## Calculated shortest interatomic distance and density of crystals that contain vanadium

Here we look at 10 crystals that contain vanadium. Their shortest interatomic distance and density, as listed below, are results of calculations with PBEsol, performed in the unnamed code. The mean atomic mass given in the table is not a result of the calculations. It follows directly from the chemical formula.

```
crystal         structure  mean atomic mass (u)  shortest distance (Å)  density (g/cm³)
V2Ga5              P4/mbm                    64                  2.607             7.22
V3Si                Pm-3n                    45                  2.325             5.98
VO2                  C2/m                    28                  1.697             4.16
VS            zinc blende                    42                  2.283             3.76
V3O5                 C2/c                    29                  1.834             4.87
KVF3     cubic perovskite                    29                  2.072             3.43
VIr3             P6_3/mmc                   157                  2.656            19.14
VN              rock salt                    32                  2.037             6.38
AlV4C3           P6_3/mmc                    33                  1.976             5.42
VPt3           Cu3Au type                   159                  2.737            18.21
```

Of the crystals in the table, VIr3 has the highest density, 19.14 g/cm³, and KVF3 has the lowest, 3.43 g/cm³. The table suggests a connection between mean atomic mass and density. Crystals with a higher mean atomic mass usually show a higher density as well. The tendency does not hold for every pair. Compare VS and V3O5: VS has the higher mean atomic mass (42 u against 29 u), while its density is lower (3.76 g/cm³ against 4.87 g/cm³). VS is less dense than V3O5 even though its atoms are heavier. The reason is that they take up more room, with a volume per atom of 18.3 Å³ against 9.9 Å³. Density is the mean atomic mass divided by the volume per atom, so the larger volume more than offsets the heavier atoms.